Films with (100) faces, calculated electron affinity, ionisation energy and minimum direct gap

This page collects calculated electron affinity, ionisation energy and minimum direct gap for 11 films with (100) faces. The calculations were carried out in Quantum ESPRESSO 7.5 at the PBE level. The crystal structures had been relaxed with PBEsol before these calculations.

| crystal | crystal structure | film | electron affinity (eV) | ionisation energy (eV) | minimum direct gap (eV) |
|---|---|---|---|---|---|
| NbCoO4(100) | C2/m | 11.5 Å | 6.7 | 6.8 | 0.19 |
| HgGeSe2(100) | Pmn2_1 | 7.8 Å | 4.9 | 5.4 | 0.51 |
| Hf2SeO3(100) | – | 10 Å, Se at the surface | 4.8 | 5.6 | 0.85 |
| Al5Sb3As2(100) | I-4m2 | 8.5 Å | 4.2 | 4.9 | 1.02 |
| Al3BiAs2(100) | I-4m2 | 8.3 Å | 4.2 | 4.5 | 0.86 |
| In5As2P3(100) | I-4m2 | 8.4 Å | 4.0 | 5.0 | 1.07 |
| Ta2O5(100) | Pmmn | 9.6 Å | 3.7 | 6.1 | 2.50 |
| NaLiAsPN4(100) | I-4 | 12.4 Å | 3.3 | 4.5 | 1.19 |
| SiGe(100) | Pmma | 5.9 Å, H-capped | 3.2 | 4.7 | 1.56 |
| Si2CN4(100) | Aea2 | 13.8 Å | 2.8 | 6.6 | 3.79 |
| ZrO2(100) | P4_2/nmc | 3.6 Å | 2.5 | 6.1 | 3.71 |

- For Si2CN4(100), a minimum direct gap of 3.79 eV is calculated, which is the largest in the table. The smallest minimum direct gap is that of NbCoO4(100), 0.19 eV.
- Minimum direct gap and electron affinity tend to run in opposite directions: where the minimum direct gap is larger, the electron affinity is mostly smaller.
- Ta2O5(100) and NaLiAsPN4(100) go against this. Although the minimum direct gap of Ta2O5(100) (2.50 eV) is larger than that of NaLiAsPN4(100) (1.19 eV), a larger electron affinity is obtained for Ta2O5(100): 3.7 eV against 3.3 eV.